The table lists 15 point defects in crystals that contain nitrogen with their density of states near the Fermi level, distance to the site's neighbours and change in volume per atom. All values come from PBEsol calculations run in the unnamed code.

```
crystal    crystal structure                                                                defect  DOS within 0.4 eV of the Fermi level (states/eV per atom)  mean distance to neighbours (Å)  change in volume (%)
Sc3InN2             P6_3/mmc                                                                 25% P                                                        0.4                             2.50                 8.218
Zr5HfN6                 C2/m                                                               16.7% F                                                        0.4                             2.44                 2.877
AlGa4P2N3                R3m                                                              16.7% Si                                                        0.1                             2.41                 6.934
ZrHfN2                    Pm                                             O-doped, cell of 24 atoms                                                        0.3                             2.32                 0.116
Ti4C3N                 Pm-3m                                             S-doped, cell of 32 atoms                                                        0.3                             2.30                 3.334
NbN                  WC type                                            Co-doped, cell of 36 atoms                                                        0.2                             2.29                -0.858
HfMoN2                 P-6m2                                            Mn-doped, cell of 36 atoms                                                        0.5                             2.24                 0.074
Sc3GeN2             P6_3/mmc                                             C-doped, cell of 36 atoms                                                        0.2                             2.23                 0.831
CrW4N5                  Amm2                                                                 20% O                                                        0.5                             2.22                 2.851
TiN                rock salt                                                              6.25% Pd                                                        0.5                             2.21                 1.433
TaN                  WC type                                             V-doped, cell of 36 atoms                                                        0.1                             2.19                -1.015
VWN2                    Imm2                                            Mn-doped, cell of 32 atoms                                                        0.4                             2.17                 0.219
Hf2Ti3N5              I4/mmm                                             C-doped, cell of 50 atoms                                                        0.4                             2.13                 0.283
MoN                 P6_3/mmc  Ti-doped, −0.8% biaxial strain in the (0001) plane, cell of 32 atoms                                                        0.4                             2.11                -0.278
Ti2N                  rutile                                                               12.5% V                                                        0.5                             2.00                -1.918
```

Put the change in volume per atom next to the distance to the site's neighbours. Where the change in volume per atom is larger, the distance to the site's neighbours is mostly larger as well. Not every pair follows this. For CrW4N5 with 20% O, the change in volume per atom is 2.851 %, above the 0.116 % of O-doped ZrHfN2. But the distance to the site's neighbours of CrW4N5 with 20% O is 2.22 Å, which is smaller than the 2.32 Å of O-doped ZrHfN2.